We ran MACE-MPA-0 calculations in MACE for 18 crystals of space group P2/m that contain carbon. The table shows the resulting volume per atom and lattice parameter b. Mean atomic masses come from the formulas, not from the calculations.

<table>
<tr><th>crystal</th><th>mean atomic mass (u)</th><th>volume per atom (Å³)</th><th>b (Å)</th></tr>
<tr><td>Ta2W2CN</td><td>125.93</td><td>12.9</td><td>3.066</td></tr>
<tr><td>ZrHf2C3</td><td>80.71</td><td>12.8</td><td>3.307</td></tr>
<tr><td>Zr4Hf4SiCN6</td><td>75.19</td><td>12.8</td><td>3.287</td></tr>
<tr><td>ZrTaC2</td><td>74.05</td><td>12.0</td><td>3.234</td></tr>
<tr><td>HfTiTa4Nb4C10</td><td>72.09</td><td>11.3</td><td>3.171</td></tr>
<tr><td>TiTa2NbC4</td><td>68.84</td><td>11.0</td><td>3.141</td></tr>
<tr><td>ZrTa2Mo3C6</td><td>67.75</td><td>11.1</td><td>3.146</td></tr>
<tr><td>TaVC2</td><td>63.98</td><td>10.2</td><td>3.063</td></tr>
<tr><td>TiTa2VC4</td><td>63.59</td><td>10.4</td><td>3.085</td></tr>
<tr><td>TiTaC2</td><td>63.21</td><td>10.7</td><td>3.112</td></tr>
<tr><td>CaIn2C2</td><td>58.75</td><td>18.8</td><td>3.578</td></tr>
<tr><td>TaNb7C8</td><td>57.96</td><td>11.4</td><td>3.182</td></tr>
<tr><td>TiTaNb2C4</td><td>57.83</td><td>11.0</td><td>3.149</td></tr>
<tr><td>ZrNb2Mo3C6</td><td>53.08</td><td>11.2</td><td>3.151</td></tr>
<tr><td>Ti6TaWC8</td><td>46.75</td><td>10.3</td><td>3.071</td></tr>
<tr><td>CaGa2C2</td><td>40.71</td><td>15.2</td><td>3.348</td></tr>
<tr><td>ZrTi2VC2N2</td><td>36.24</td><td>10.3</td><td>3.090</td></tr>
<tr><td>CaAl2C2</td><td>23.61</td><td>14.7</td><td>3.260</td></tr>
</table>

The largest lattice parameter b is found for CaIn2C2 (3.578 Å), the smallest lattice parameter b for TaVC2 (3.063 Å). The volume per atom and the lattice parameter b mostly go together: a larger volume per atom usually means a larger lattice parameter b. Compare Ta2W2CN and TiTaNb2C4. Ta2W2CN has a larger volume per atom (12.9 Å³, against 11.0 Å³ for TiTaNb2C4), but a smaller lattice parameter b (3.066 Å, against 3.149 Å). The series CaAl2C2 3.260 Å, CaGa2C2 3.348 Å, CaIn2C2 3.578 Å shows the lattice parameter b increasing steadily down the group.